This entry records calculated defect formation energy and maximum shift of a host atom for 8 point defects in crystals that contain gold. All values were obtained with PET-OMAD-S as implemented in UPET.

\begin{tabular}{lrrrr}
\hline
crystal & crystal structure & defect & defect formation energy (eV) & max. shift of a host atom (Å) \\
\hline
YAgAu4 & F-43m & Y-on-Au antisite, cell of 24 atoms & -0.3 & 1.0 \\
AuPt & R-3m & Au interstitial, cell of 33 atoms & 5.7 & 0.6 \\
CaAu2Ge2 & I4/mmm & H interstitial, cell of 26 atoms & 0.5 & 0.4 \\
Ag2Au7 & P-31m & Ar interstitial, cell of 28 atoms & 8.5 & 0.4 \\
Na2Au2GePb & Cm & B interstitial, cell of 25 atoms & 2.0 & 0.4 \\
Au5Sb & R32 & Sb-on-Au antisite (next to 9 Au and 3 Sb), cell of 24 atoms & 0.6 & 0.2 \\
Hf4Al6AgAu & C2/m & Au-on-Hf antisite (next to 2 Ag, 9 Al, 1 Au and 4 Hf), cell of 36 atoms & 0.8 & 0.1 \\
LiAu2 & CdI2 type & Au vacancy, +1.2\% biaxial strain in the (0001) plane, cell of 26 atoms & 0.5 & 0.0 \\
\hline
\end{tabular}

For these crystals, knowing the defect formation energy gives little indication of the maximum shift of a host atom. Only neutral defects are considered, and the pure elements serve as the reservoir for the atoms exchanged.